Below are 17 boron vacancies in crystals that contain boron. For each, maximum shift of a host atom and density of states near the Fermi level were calculated with PBEsol, using the unnamed code.

| crystal | crystal structure | defect | max. shift of a host atom (Å) | DOS within 0.4 eV of the Fermi level (states/eV per atom) |
|---|---|---|---|---|
| LaBC | I4mm | B vacancy, cell of 23 atoms | 0.29 | 0.49 |
| TiNbB2 | Amm2 | B vacancy (site 2 of 2), cell of 27 atoms | 0.15 | 0.47 |
| Ta3B4 | Immm | B vacancy (3-fold site), cell of 34 atoms | 0.03 | 0.24 |
| LaIr3B2 | P6/mmm | B vacancy, cell of 35 atoms | 0.14 | 0.41 |
| MoB2 | P6_3/mmc | B vacancy (site 3 of 3), cell of 47 atoms | 0.08 | 0.29 |
| NiB | Cmcm | B vacancy, cell of 23 atoms | 0.09 | 0.35 |
| ThB6 | Pm-3m | B vacancy, cell of 27 atoms | 0.09 | 0.19 |
| NaPt3B | P6/mmm | B vacancy, cell of 29 atoms | 0.11 | 0.35 |
| VMoB4 | Pmmm | B vacancy (site 2 of 2), cell of 23 atoms | 0.05 | 0.39 |
| TiB | Pnma | B vacancy, cell of 31 atoms | 0.18 | 0.59 |
| MgAl3B8 | Pmmm | B vacancy (site 3 of 3), cell of 47 atoms | 0.13 | 0.16 |
| Lu2AlGaB8 | Amm2 | B vacancy (site 1 of 5), cell of 23 atoms | 0.23 | 0.19 |
| ThTiB4 | Cmmm | B vacancy (site 1 of 3), cell of 23 atoms | 0.25 | 0.39 |
| FeNiB2 | I-4m2 | B vacancy (site 2 of 2), cell of 31 atoms | 0.09 | 0.50 |
| MoB4 | Immm | B vacancy, cell of 39 atoms | 0.29 | 0.19 |
| Fe2MoB4 | Immm | B vacancy (9-fold site), cell of 34 atoms | 0.09 | 0.56 |
| Co3NiB2 | Cmmm | B vacancy, cell of 35 atoms | 0.04 | 1.01 |

Sorting by maximum shift of a host atom gives no clear order in the density of states near the Fermi level. The density of states near the Fermi level is highest for the B vacancy in Co3NiB2 (1.01 states/eV per atom) and lowest for the B vacancy in MgAl3B8 (0.16 states/eV per atom).